Table of volume per atom and effective electron mass for crystals of four elements

For 8 crystals of four elements, volume per atom and effective electron mass were calculated with AM05 using SIESTA 5.4.2 and are tabulated below.

| crystal | volume per atom (Å³) | electron mass (mₑ) |
|---|---|---|
| MgZnSiO4 (Imma) | 9.623 | 0.32 |
| GaInCu2O4 (P-3m1) | 12.506 | 0.43 |
| Rb2KTa3O9 (P3m1) | 12.965 | 0.44 |
| Cd4SiGeO8 (P3m1) | 13.707 | 0.25 |
| ScInCdO4 (R3m) | 13.869 | 0.23 |
| Al5GaSb2As4 (P1) | 25.143 | 0.10 |
| NaBiSeS (R3m) | 25.664 | 0.20 |
| GaInTeS2 (Cc) | 29.187 | 0.25 |

The volume per atom ranges from 9.623 Å³ for MgZnSiO4 to 29.187 Å³ for GaInTeS2. Where the effective electron mass is larger, the volume per atom is mostly smaller.

Rb2KTa3O9 is an exception: its effective electron mass is larger than that of MgZnSiO4 (0.44 mₑ against 0.32 mₑ), yet its volume per atom is larger (12.965 Å³ against 9.623 Å³). Mean volume per atom: 12.534 Å³ for the 5 crystals that contain oxygen, 26.665 Å³ for the rest. These calculations do not show whether all of these crystals can be made. Some exist only on paper.